The table that follows gathers 11 crystals that contain barium together with their minimum direct gap, volume per atom and density. The values are not measured but calculated, with PW91 as implemented in VASP 6.6.1. I have included the mean atomic mass for reference. It is taken from the formula, not computed.

| crystal | structure | minimum direct gap (eV) | volume per atom (Å³) | mean atomic mass (u) | density (g/cm³) |
|---|---|---|---|---|---|
| BaSrZrSnO6 | F-43m | 3.998 | 14.54 | 53.09 | 6.06 |
| BaSrHf2O6 | P4/mmm | 3.911 | 14.49 | 67.79 | 7.77 |
| Ba3ZrHf2O9 | P-3m1 | 3.610 | 14.94 | 66.95 | 7.44 |
| BaSrTiSnO6 | Pmmm | 2.813 | 13.45 | 48.75 | 6.02 |
| BaTiO3 | Amm2 | 2.685 | 13.32 | 46.64 | 5.81 |
| Ba3ZrSn2O9 | P-3m1 | 2.608 | 14.81 | 58.98 | 6.61 |
| Ba3ZrTi2O9 | P-3m1 | 2.203 | 13.75 | 49.53 | 5.98 |
| BaTiCO | P3m1 | 1.295 | 18.76 | 53.30 | 4.72 |
| BaSnO3 | cubic perovskite | 0.898 | 14.66 | 60.81 | 6.89 |
| Ba3ZrPb2O9 | P-3m1 | 0.836 | 16.05 | 70.77 | 7.32 |
| Ba2ScNbO6 | P4/mmm | 0.589 | 14.52 | 50.85 | 5.82 |

A higher mean atomic mass goes, in most cases, with a higher density. Consider BaTiCO and BaSrTiSnO6. The mean atomic mass is 53.30 u for BaTiCO and 48.75 u for BaSrTiSnO6, so BaTiCO has the higher mean atomic mass. Its density, however, is lower: 4.72 g/cm³, as against 6.02 g/cm³. Despite its heavier atoms, BaTiCO is less dense than BaSrTiSnO6. The reason is the volume per atom, 18.76 Å³ for BaTiCO and 13.45 Å³ for BaSrTiSnO6.